## Mean nearest-neighbour distance and surface energy of films with (10-11) faces

The table below lists the mean nearest-neighbour distance and surface energy of 13 films with (10-11) faces, calculated with SevenNet-0 in SevenNet.

| crystal | crystal structure | film | mean nearest-neighbour distance (Å) | surface energy (J/m²) |
|---|---|---|---|---|
| TiO2(10-11) | P6_222 | 7.8 Å | 1.8232 | 0.309 |
| LaCu2(10-11) | P6/mmm | 13.2 Å | 2.6587 | 0.720 |
| In2O3(10-11) | R-3c | 6.9 Å | 2.1282 | 0.746 |
| Hf2CN4(10-11) | P-3m1 | 5.7 Å | 1.7133 | 0.783 |
| La2O3(10-11) | P-3m1 | 11.8 Å | 2.3014 | 0.881 |
| Al3Cu2(10-11) | R-3m | 9.8 Å | 2.4938 | 0.886 |
| Gd2SeO2(10-11) | P-3m1 | 12.0 Å | 2.3759 | 1.153 |
| AlCu4(10-11) | R-3m | 9.0 Å | 2.4781 | 1.214 |
| TaN(10-11) | P-62m | 9.7 Å | 2.0562 | 1.546 |
| Rh(10-11) | hcp | 6.2 Å | 2.5967 | 1.792 |
| Al2O3(10-11) | R-3c | 4.0 Å | 1.7409 | 1.814 |
| VB2(10-11) | P6/mmm | 7.8 Å | 1.8870 | 1.939 |
| ZrB2(10-11) | P6/mmm | 12.9 Å | 2.0268 | 2.237 |

LaCu2(10-11) has the largest mean nearest-neighbour distance, 2.6587 Å, and Hf2CN4(10-11) the smallest, 1.7133 Å. The surface energy does not follow the mean nearest-neighbour distance in any clear way here.